Listed below are 15 crystals of space group P3m1 together with their volume per atom and maximum zone-centre phonon frequency without LO shift, as calculated in tblite at the GFN1-xTB level.

| crystal | volume per atom (Å³) | max. phonon at Γ, no LO shift (cm⁻¹) |
|---|---|---|
| HfV5CN5 | 8.8 | 563 |
| Si5GeC6 | 11.4 | 771 |
| B3SbAs2N2 | 12.1 | 930 |
| NbWMo2S8 | 17.1 | 441 |
| AlGa2BAs4 | 20.6 | 598 |
| ZrWSe3S | 20.8 | 372 |
| Al2Ga4As5N | 21.3 | 437 |
| Al6SbAs3P2 | 22.0 | 420 |
| Si7Ge5 | 22.9 | 425 |
| Ga5InAs3P3 | 23.5 | 356 |
| Ga2InAs2P | 24.1 | 332 |
| AlIn3As3P | 25.6 | 401 |
| AlGaIn4As6 | 25.8 | 323 |
| SiGeSn2 | 27.6 | 354 |
| In4SbAs2P | 29.1 | 327 |

Of the crystals listed, B3SbAs2N2 has the highest maximum zone-centre phonon frequency without LO shift (930 cm⁻¹) and AlGaIn4As6 the lowest (323 cm⁻¹). The maximum zone-centre phonon frequency without LO shift and the volume per atom tend to move in opposite directions: a higher maximum zone-centre phonon frequency without LO shift mostly goes with a smaller volume per atom. The trend does not hold for Si7Ge5 and ZrWSe3S. Although the maximum zone-centre phonon frequency without LO shift of Si7Ge5 is higher (425 cm⁻¹ against 372 cm⁻¹), its volume per atom of 22.9 Å³ is larger than the 20.8 Å³ of ZrWSe3S. The 3 crystals that contain nitrogen have a mean maximum zone-centre phonon frequency without LO shift of 643 cm⁻¹, the others a mean of 427 cm⁻¹.